## Computed minimum optical phonon frequency and bulk modulus for crystals that contain hydrogen

The table lists the calculated minimum optical phonon frequency and bulk modulus of 12 crystals that contain hydrogen, obtained with rVV10 in the unnamed code. Mean atomic masses are obtained from the formulas alone and are not results of the calculations.

```
crystal        structure  mean atomic mass (u)  min. optical phonon at Γ (cm⁻¹)  bulk modulus (GPa)
PbH9C3I           P2_1/m                    27                            -67.7                 9.9
TeH8C13             P2/c                    13                             14.5                12.3
H8SeC13             P2/c                    11                             17.0                13.1
H16Se2C11            P-1                    11                             34.2                13.5
H3Se2C4NO            P-1                    22                             31.8                15.1
TeH2C6S2I2           P-1                    40                             22.3                15.2
H7C14IN2             P-1                    14                             42.1                15.2
H2SeC4N           P2_1/c                    18                             33.8                15.4
H2C9S2I2N2           P-1                    27                             26.9                17.5
NiH12C12N2Cl4        P-1                    12                             47.3                20.8
HgH4C3NF2            P-1                    27                             40.0                28.4
CuH12C4N20F2        P4nc                    11                             46.3                31.3
```

CuH12C4N20F2 has the highest bulk modulus in the table (31.3 GPa), and PbH9C3I has the lowest bulk modulus (9.9 GPa). Crystals with a higher minimum optical phonon frequency tend to have a higher bulk modulus. Compared with H2C9S2I2N2, H16Se2C11 has the higher minimum optical phonon frequency (34.2 cm⁻¹ against 26.9 cm⁻¹), yet its bulk modulus is lower, at 13.5 GPa against 17.5 GPa. The 7 crystals that contain nitrogen have a mean bulk modulus of 20.5 GPa, the others one of 12.8 GPa.

Negative frequencies in the table denote imaginary modes, indicating that the structure is not stable in this form.